We calculated the density of states near the Fermi level and maximum atomic spin moment of 8 point defects in crystals that contain nickel with r2SCAN, using VASP 6.6.1, and collect the results in the table below. Prior to these calculations, the crystal structures were relaxed with PBEsol.

```
crystal	crystal structure	defect	DOS within 0.4 eV of the Fermi level (states/eV per atom)	max. spin moment of an atom (μB)
Fe3Co2Ni7	Pmmm	14.3% Au	0.6	3.1
Al3CoNiIr	P4mm	8.33% Ge	0.3	0.8
NiAg2O2	R-3m	7.14% N	0.3	0.9
Al3NiPtRh	P4mm	16.7% Fe	0.4	3.2
ZnNi2O4	I4_1/a	In-doped, cell of 28 atoms	0.4	1.1
MnCoNi6	P4/mmm	N interstitial, cell of 33 atoms	0.8	3.6
CaNi4O8	R-3m	Cu-doped, cell of 26 atoms	0.4	1.6
FeNiPdPt	Pmmm	25% Al	0.7	3.3
```

The maximum atomic spin moment ranges from 0.8 μB for Al3CoNiIr with 8.33% Ge to 3.6 μB for the N interstitial in MnCoNi6. In general, the density of states near the Fermi level increases with the maximum atomic spin moment, so that a larger maximum atomic spin moment mostly goes along with a higher density of states near the Fermi level. This trend is not without exceptions. Al3NiPtRh with 16.7% Fe has a larger maximum atomic spin moment than Fe3Co2Ni7 with 14.3% Au (3.2 μB against 3.1 μB), yet its density of states near the Fermi level is lower (0.4 states/eV per atom against 0.6 states/eV per atom). The mean maximum atomic spin moment is 1.2 μB among the 3 crystals that contain oxygen and 2.8 μB among the remaining ones.